Calculated distance to the site's neighbours and change in volume per atom of point defects in crystals that contain zirconium

This page collects calculated distance to the site's neighbours and change in volume per atom for 11 point defects in crystals that contain zirconium. The calculations were carried out in MACE 0.3.16 at the MACE-MPA-0 level.

| crystal | crystal structure | defect | mean distance to neighbours (Å) | change in volume (%) |
|---|---|---|---|---|
| Zr3HfO8 | Amm2 | Ta-doped, cell of 24 atoms | 1.92 | −1.6 |
| ZrTa2C3 | C2/m | 25% W | 2.25 | −1.1 |
| ZrN | rock salt | 6.25% Nb | 2.32 | −0.6 |
| ZrTi5CrN7 | I4mm | 20% Fe | 2.11 | −0.3 |
| ZrTi3Cr2N6 | P2/m | 8.33% C | 2.06 | 0.0 |
| Zr2Hf2CN3 | R-3m | O-doped, cell of 32 atoms | 2.37 | 0.1 |
| ZrTi3N4 | Cmmm | O-doped, cell of 32 atoms | 2.28 | 0.5 |
| Zr | Cmcm | 3.12% Ca, −1.5% biaxial strain in the (10-10) plane | 3.27 | 0.6 |
| ZrHfO4 | P-4m2 | 12.5% Y | 2.26 | 1.5 |
| Zr2InN | P6_3/mmc | 12.5% P | 2.46 | 2.4 |
| Zr4Nb2C3N3 | P-3m1 | 16.7% P | 2.63 | 2.8 |

In general, the change in volume per atom is larger where the distance to the site's neighbours is larger. This does not hold for every pair. O-doped Zr2Hf2CN3 has a larger distance to the site's neighbours than ZrHfO4 with 12.5% Y (2.37 Å against 2.26 Å), but a smaller change in volume per atom (0.1 % against 1.5 %). The change in volume per atom of Zr4Nb2C3N3 with 16.7% P, 2.8 %, is the largest value in the table. At the other end, −1.6 % is obtained for Ta-doped Zr3HfO8. A nearly equal distance to the site's neighbours (2.25 Å and 2.26 Å) does not imply a similar change in volume per atom, as is seen for ZrTa2C3 with 25% W and ZrHfO4 with 12.5% Y, with −1.1 % and 1.5 %.